# Computed values for crystals that contain sulfur: band gap and formation energy

Using PBEsol as implemented in the unnamed code, the band gap and formation energy were computed for 15 crystals that contain sulfur. The table summarizes these values. The mean atomic mass is not a result of the calculations. It follows directly from the chemical formula.

| crystal | structure | band gap (eV) | mean atomic mass (u) | formation energy (eV/atom) |
|---|---|---|---|---|
| MgCu2SiS4 | Pmn2_1 | 1.73 | 38.47 | -0.75 |
| FeCoS2 | Imm2 | 0.00 | 44.72 | -0.43 |
| BaMgSO | Cmcm | 2.41 | 52.42 | -2.27 |
| NiWS4 | P2/c | 0.00 | 61.80 | -0.43 |
| Zn2Cd2SeS3 | R3m | 1.08 | 66.34 | -0.68 |
| Ge3Se2S | Immm | 0.00 | 67.98 | -0.25 |
| MgCd5SeS5 | P31m | 1.29 | 68.80 | -0.75 |
| Sn4Se3S5 | R3m | 0.50 | 72.67 | -0.40 |
| Ag4S3 | R-3m | 0.00 | 75.38 | 0.06 |
| In2HgS4 | spinel | 0.45 | 79.78 | -0.52 |
| OsS2 | rutile | 0.00 | 84.78 | -0.28 |
| Ge3Sn3Te3SeS2 | Cm | 0.19 | 91.66 | -0.26 |
| Sn4Se3S | Pmmm | 0.00 | 92.98 | -0.45 |
| CdHg4S5 | R3m | 0.00 | 107.51 | -0.29 |
| Pb5TeSeS3 | R3m | 0.28 | 133.88 | -0.51 |

A higher formation energy usually goes together with a smaller band gap in this table. Not every pair follows this rule. With -0.26 eV/atom against -0.43 eV/atom, Ge3Sn3Te3SeS2 has a higher formation energy than FeCoS2, but its band gap is larger: 0.19 eV compared with 0.00 eV. The same kind of departure appears when Sn4Se3S5 is compared with Sn4Se3S. At -0.40 eV/atom, the formation energy of Sn4Se3S5 is higher than that of Sn4Se3S, which is -0.45 eV/atom, but the band gap of Sn4Se3S5, at 0.50 eV, is larger than the value of 0.00 eV for Sn4Se3S. Averaged over the 3 crystals that contain magnesium, the band gap is 1.81 eV. For the remaining crystals the mean is 0.21 eV.

Band gaps calculated with PBEsol are usually smaller than measured ones.